A table of band gap, effective electron mass and mean nearest-neighbour distance for crystals that contain oxygen

The table below lists the band gap, effective electron mass and mean nearest-neighbour distance of 7 crystals that contain oxygen, all calculated with PBEsol in GPAW 26.7.0.

| crystal | structure | band gap (eV) | electron mass (mₑ) | mean nearest-neighbour distance (Å) |
|---|---|---|---|---|
| CO2 | P6_3/mmc | 3.96 | 0.792 | 1.37 |
| SiO2 | Ima2 | 5.73 | 0.596 | 1.63 |
| Mg3ZnSi2O8 | R-3m | 3.61 | 0.354 | 1.79 |
| NaCuO | I4/mmm | 1.26 | 0.598 | 2.01 |
| LaLuAl2O6 | Fm-3m | 3.20 | 0.480 | 2.02 |
| SrTiO3 | cubic perovskite | 1.85 | 0.552 | 2.11 |
| AgNbO3 | cubic perovskite | 1.36 | 0.372 | 2.13 |

Of all the crystals in the table, SiO2 has the largest band gap, at 5.73 eV, and NaCuO the smallest band gap, at 1.26 eV. As a rule, though not without exceptions, the crystals whose band gap is larger have a smaller mean nearest-neighbour distance. Not every pair follows this pattern. Compare SrTiO3 and NaCuO: SrTiO3 has the larger band gap, 1.85 eV to 1.26 eV, and still its mean nearest-neighbour distance, 2.11 Å, is larger than the 2.01 Å of NaCuO.